Computed mean nearest-neighbour distance and density for a set of crystals that contain titanium

Calculations with SevenNet-0 in SevenNet provided the mean nearest-neighbour distance and density of 19 crystals that contain titanium, which are presented in the following table. The mean atomic mass requires no calculation of the kind reported here, since it is fixed by the chemical formula.

| crystal | mean nearest-neighbour distance (Å) | mean atomic mass (u) | density (g/cm³) |
|---|---|---|---|
| ZrTiPb2O6 (R3m) | 2.0737 | 65 | 7.71 |
| ZrTiW3C5 (R3m) | 2.1874 | 75 | 11.37 |
| Ti3CN2 (P-3m1) | 2.1298 | 31 | 5.19 |
| TiIr3 (Cu3Au type) | 2.7415 | 156 | 17.79 |
| HfTi3S8 (P-4m2) | 2.5030 | 48 | 4.35 |
| ZrTi3O8 (C222) | 1.9595 | 30 | 4.00 |
| HfTi2SnO8 (Imm2) | 1.9858 | 43 | 6.16 |
| ZrTi2Ge3O9 (P4/mmm) | 2.0808 | 37 | 4.80 |
| TiHg2Se4 (I-4) | 2.5114 | 109 | 6.23 |
| ZrHf2TiO8 (I-42m) | 1.9857 | 52 | 7.72 |
| ZrTi3N4 (Cmmm) | 2.1496 | 36 | 5.83 |
| Ti2NiPtSi2Ge2 (Pm) | 2.5149 | 69 | 7.34 |
| TiSi3O8 (C2) | 1.6417 | 22 | 1.98 |
| TiTaCo2Rh2Ru2 (Pmmm) | 2.6648 | 94 | 11.39 |
| TiZn2 (P6_3/mmc) | 2.6228 | 60 | 6.50 |
| HfTiPb2O6 (Amm2) | 2.0482 | 74 | 8.77 |
| Li8TiO6 (R-3) | 1.9480 | 13 | 2.58 |
| TiAl2Cu (Imm2) | 2.5349 | 41 | 4.60 |
| SrTi2PbO6 (P4/mmm) | 2.1352 | 49 | 6.52 |

The density ranges from 1.98 g/cm³ for TiSi3O8 to 17.79 g/cm³ for TiIr3. The data suggest a general tendency: where the density is higher, the mean atomic mass is usually higher too. ZrHf2TiO8 and TiHg2Se4 go against this tendency. ZrHf2TiO8 has the higher density of the two (7.72 g/cm³ against 6.23 g/cm³). Yet its mean atomic mass is lower: 52 u against 109 u. Although the atoms of TiHg2Se4 are heavier, it is the less dense of the two. This follows from the volume per atom, which is 29.134 Å³ for TiHg2Se4 against 11.186 Å³ for ZrHf2TiO8. The comparison of ZrTi3N4 with HfTi3S8 gives a further exception. With 5.83 g/cm³, the density of ZrTi3N4 is higher than the 4.35 g/cm³ of HfTi3S8, whereas the mean atomic mass of ZrTi3N4, at 36 u, is lower than that of HfTi3S8, at 48 u. The atoms of HfTi3S8 take up more room than those of ZrTi3N4, at 18.399 Å³ against 10.353 Å³ per atom. This is why HfTi3S8 has the lower density although its atoms are heavier. With density values of 6.16 g/cm³ and 6.23 g/cm³, HfTi2SnO8 and TiHg2Se4 are almost indistinguishable in this respect, whereas their mean atomic mass values, 43 u and 109 u, are clearly distinct.

These calculations do not indicate whether each crystal can be produced. Some of the crystals considered exist only on paper.